The mean nearest-neighbour distance and layer spacing of sheets that contain molybdenum

This table gives the mean nearest-neighbour distance and layer spacing for 9 sheets that contain molybdenum. The values come from calculations with PET-OMat-S+D3(BJ), done in UPET.

```
crystal	form	mean nearest-neighbour distance (Å)	layer spacing (Å)
W3MoSeS7	2 layers	2.41	6.195
Mo2TeS3	2 layers	2.45	6.430
WMoTeSe3	2 layers	2.56	6.597
MoSeS	3 layers	2.44	6.250
Mo2SeS3	2 layers	2.42	6.208
WMoTe2S2	2 layers	2.50	6.778
MoS2	2 layers	2.40	6.106
MoTe4Br	2 layers	2.75	6.382
MoSe2	2 layers	2.53	6.363
```

- The layer spacing is largest for WMoTe2S2, with 6.778 Å. It is smallest for MoS2, with 6.106 Å.
- The layer spacing and the mean nearest-neighbour distance tend to rise together. Where the layer spacing is larger, the mean nearest-neighbour distance is mostly larger too.
- WMoTe2S2 and MoTe4Br go against this tendency. The layer spacing of WMoTe2S2 is larger, 6.778 Å against 6.382 Å. Yet its mean nearest-neighbour distance is smaller, 2.50 Å against 2.75 Å.
- The mean layer spacing is 6.547 Å for the 4 crystals that contain tellurium. It is 6.224 Å for the remaining crystals.